**Screening crystals that contain titanium by longitudinal speed of sound, bulk modulus, shear modulus and formation energy**

This screening covered 11 crystals that contain titanium. Their longitudinal speed of sound, bulk modulus, shear modulus and formation energy were computed with PET-MAD-S 1.6 in UPET 0.3.1 and are collected in the table.

| crystal | structure | longitudinal speed of sound (km/s) | bulk modulus (GPa) | shear modulus (GPa) | formation energy (eV/atom) |
|---|---|---|---|---|---|
| Zr2TiIn | P4/mmm | 4.42 | 86.9 | 33 | -0.178 |
| TiNb2MoS8 | Pm | 6.15 | 75.6 | 64 | -1.055 |
| Ti4InSnC2 | P-6m2 | 6.23 | 122.0 | 89 | -0.833 |
| ZrTi3Si4Ge4 | C2 | 6.31 | 114.7 | 83 | -0.449 |
| Ti4AlSi3 | I4/mmm | 6.47 | 127.3 | 38 | -0.532 |
| ZrTi2WSi8 | Amm2 | 6.70 | 140.1 | 85 | -0.421 |
| Ti2Ta2CN3 | Pmm2 | 6.80 | 273.3 | 154 | -1.432 |
| Hf3Ti2MoN6 | P-62m | 6.88 | 248.5 | 194 | -1.677 |
| Ti2GaC | R-3m | 7.08 | 139.0 | 99 | -0.875 |
| ZrHfTi2N4 | P2/m | 7.20 | 231.1 | 144 | -1.937 |
| Ti4NbRuC3N3 | Pm | 8.26 | 243.3 | 141 | -1.091 |

The highest shear modulus in the table, 194 GPa, is found for Hf3Ti2MoN6. At the other end, Zr2TiIn has the lowest shear modulus, 33 GPa. In this set, a higher shear modulus generally comes with a higher bulk modulus, although the relation is not strict.

ZrTi3Si4Ge4 goes against the trend when set beside Ti4AlSi3. Its shear modulus is higher, 83 GPa against 38 GPa, while its bulk modulus is lower, 114.7 GPa against 127.3 GPa. Averaged over the 4 crystals that contain nitrogen, the shear modulus is 158 GPa. For the remaining crystals the mean is 70 GPa.